### Density of states near the Fermi level and formation energy of crystals of space group P-3m1

Here are the density of states near the Fermi level and formation energy of 11 crystals of space group P-3m1, as obtained from PBE calculations with GPAW 26.7.0. The mean atomic mass is given by the composition, so it does not come out of the calculations.

```
crystal,DOS within 0.2 eV of the Fermi level (states/eV per atom),mean atomic mass (u),formation energy (eV/atom)
SrAl2Ge2,0.1,57.37,-0.3879
Hf2TiC2N,0.2,73.81,-1.2233
ScTaS2,0.3,72.51,-1.2696
TaMo3N4,0.4,65.60,-0.5203
NaLiHg2Te2,0.4,114.38,-0.3422
Ni3PtSi2,0.6,71.22,-0.4903
NiRuBi2,0.7,144.43,0.1503
TiWSe2,0.7,97.41,-0.2810
Hf4W2BN,1.0,138.31,-0.2534
Fe2Ni3,1.1,57.55,0.0205
Ti2Mo,1.3,63.89,-0.0784
```

There is a tendency for the density of states near the Fermi level to be higher where the formation energy is higher. Compare SrAl2Ge2 with ScTaS2: at -0.3879 eV/atom against -1.2696 eV/atom, the formation energy of SrAl2Ge2 is higher, while its density of states near the Fermi level of 0.1 states/eV per atom is lower than the 0.3 states/eV per atom of ScTaS2. NiRuBi2 has the highest formation energy in the table at 0.1503 eV/atom, and ScTaS2 the lowest formation energy at -1.2696 eV/atom.